The table lists 8 films with (110) faces together with their surface energy, mean nearest-neighbour distance, ionisation energy and minimum direct gap. All values were calculated with PBE in VASP 6.6.1.

```
crystal          crystal structure    film  surface energy (J/m²)  mean nearest-neighbour distance (Å)  ionisation energy (eV)  minimum direct gap (eV)
LaOF(110)             half-Heusler   8.2 Å                    0.6                                 2.36                    4.91                     3.92
KI(110)                  CsCl type  12.3 Å                    0.1                                 3.70                    5.04                     3.04
TlI(110)                 rock salt   7.6 Å                    0.1                                 3.49                    5.20                     2.04
Li2O(110)             antifluorite  13.1 Å                    0.9                                 1.97                    4.88                     3.44
Na2Se(110)            antifluorite  19.4 Å                    0.3                                 2.93                    4.62                     2.01
InN(110)               zinc blende   8.9 Å                    1.3                                 2.14                    5.19                     0.48
Sc2Al2InN5(110)               C2/m   8.8 Å                    1.9                                 1.98                    3.45                     0.63
BaTe(110)                rock salt   7.5 Å                    0.5                                 3.48                    3.60                     0.90
```

A tendency appears when we sort by the mean nearest-neighbour distance. As the mean nearest-neighbour distance becomes larger, the surface energy mostly becomes lower. An example against the trend is InN(110) compared with Li2O(110). With 2.14 Å against 1.97 Å, InN(110) has the larger mean nearest-neighbour distance. Its surface energy, however, is higher: 1.3 J/m² against 0.9 J/m². Look at the column for the mean nearest-neighbour distance. Its largest entry, 3.70 Å, is that of KI(110). Its smallest entry, 1.97 Å, is that of Li2O(110). The mean nearest-neighbour distance hardly separates Li2O(110) from Sc2Al2InN5(110): 1.97 Å against 1.98 Å. The surface energy separates them clearly: 0.9 J/m² against 1.9 J/m².